Calculated elastic constant C44, shear modulus, Debye temperature and mean nearest-neighbour distance of crystals of two elements

Values of elastic constant C44, shear modulus, Debye temperature and mean nearest-neighbour distance for 14 crystals of two elements are given below. They were calculated with VASP 6.6.1 at the r2SCAN level.

```json
[
  {"crystal": "LaGa3 (Cu3Au type)", "C44 (GPa)": 36.34, "shear modulus (GPa)": 36.4, "elastic Debye temperature (K)": 277.9, "mean nearest-neighbour distance (Å)": 3.1454},
  {"crystal": "WO3 (P6/mmm)", "C44 (GPa)": 63.64, "shear modulus (GPa)": 120.9, "elastic Debye temperature (K)": 581.6, "mean nearest-neighbour distance (Å)": 1.9057},
  {"crystal": "HfCu (CsCl type)", "C44 (GPa)": 34.56, "shear modulus (GPa)": 19.4, "elastic Debye temperature (K)": 167.8, "mean nearest-neighbour distance (Å)": 2.7821},
  {"crystal": "NiCu2 (fluorite)", "C44 (GPa)": 2.97, "shear modulus (GPa)": 3.5, "elastic Debye temperature (K)": 96.6, "mean nearest-neighbour distance (Å)": 2.3431},
  {"crystal": "WS3 (ReO3 type)", "C44 (GPa)": 25.83, "shear modulus (GPa)": 45.1, "elastic Debye temperature (K)": 355.2, "mean nearest-neighbour distance (Å)": 2.3285},
  {"crystal": "Pt3Pb (Cu3Au type)", "C44 (GPa)": 57.35, "shear modulus (GPa)": 46.8, "elastic Debye temperature (K)": 203.8, "mean nearest-neighbour distance (Å)": 2.8975},
  {"crystal": "Ni3Ge (Cu3Au type)", "C44 (GPa)": 117.59, "shear modulus (GPa)": 95.8, "elastic Debye temperature (K)": 478.3, "mean nearest-neighbour distance (Å)": 2.5006},
  {"crystal": "CaTl3 (Cu3Au type)", "C44 (GPa)": 17.90, "shear modulus (GPa)": 14.3, "elastic Debye temperature (K)": 133.8, "mean nearest-neighbour distance (Å)": 3.4140},
  {"crystal": "HfO2 (fluorite)", "C44 (GPa)": 76.27, "shear modulus (GPa)": 125.5, "elastic Debye temperature (K)": 511.9, "mean nearest-neighbour distance (Å)": 2.1788},
  {"crystal": "ScRh (CsCl type)", "C44 (GPa)": 58.71, "shear modulus (GPa)": 58.5, "elastic Debye temperature (K)": 368.0, "mean nearest-neighbour distance (Å)": 2.7844},
  {"crystal": "InAs (wurtzite)", "C44 (GPa)": 23.20, "shear modulus (GPa)": 28.2, "elastic Debye temperature (K)": 246.0, "mean nearest-neighbour distance (Å)": 2.6427},
  {"crystal": "Mg2Si (antifluorite)", "C44 (GPa)": 51.23, "shear modulus (GPa)": 51.9, "elastic Debye temperature (K)": 601.5, "mean nearest-neighbour distance (Å)": 2.7400},
  {"crystal": "PdAs2 (Pa-3)", "C44 (GPa)": 48.87, "shear modulus (GPa)": 64.9, "elastic Debye temperature (K)": 364.0, "mean nearest-neighbour distance (Å)": 2.4537},
  {"crystal": "Nb3Si (Pm-3n)", "C44 (GPa)": 61.33, "shear modulus (GPa)": 74.2, "elastic Debye temperature (K)": 407.8, "mean nearest-neighbour distance (Å)": 2.6388}
]
```

The elastic constant C44 ranges from 2.97 GPa for NiCu2 to 117.59 GPa for Ni3Ge. The elastic constant C44 and the shear modulus tend to increase together in this table. Compare Pt3Pb with PdAs2. The elastic constant C44 is 57.35 GPa for Pt3Pb and 48.87 GPa for PdAs2. The shear modulus is 46.8 GPa for Pt3Pb and 64.9 GPa for PdAs2, so Pt3Pb has the lower shear modulus despite its higher elastic constant C44.